This page collects the calculated density and volume per atom of 11 crystals that contain nitrogen, obtained with PBE in VASP. Mean atomic masses come from the formulas, not from the calculations.

| crystal | density (g/cm³) | volume per atom (Å³) | mean atomic mass (u) |
|---|---|---|---|
| Ho3N (ReO3 type) | 7.71 | 27.41 | 127.20 |
| Ta2N (P6/mmm) | 11.45 | 18.17 | 125.30 |
| La3N (Fm-3m) | 7.69 | 23.24 | 107.68 |
| Y5N (F-43m) | 4.12 | 30.80 | 76.42 |
| HfPd2N4 (spinel) | 8.85 | 11.99 | 63.91 |
| LaScN2 (P4/mmm) | 5.68 | 15.49 | 52.97 |
| Ga4TlB5N10 (P1) | 5.80 | 9.69 | 33.87 |
| Al3InN4 (P3m1) | 4.39 | 11.90 | 31.47 |
| Rb2MgGaC6N6 (Fm-3m) | 2.15 | 20.33 | 26.32 |
| Ti2BN3 (P6/mmm) | 3.77 | 10.91 | 24.76 |
| B3N2 (R-3m) | 3.53 | 5.69 | 12.09 |

- In most cases, a crystal with a higher mean atomic mass also has a larger volume per atom.
- Compare HfPd2N4 and Rb2MgGaC6N6: the mean atomic mass of HfPd2N4 is higher (63.91 u against 26.32 u), but its volume per atom is smaller (11.99 Å³ against 20.33 Å³).
- Ta2N also deviates. Its mean atomic mass of 125.30 u is higher than the 76.42 u of Y5N, but its volume per atom of 18.17 Å³ is smaller than the 30.80 Å³ of Y5N.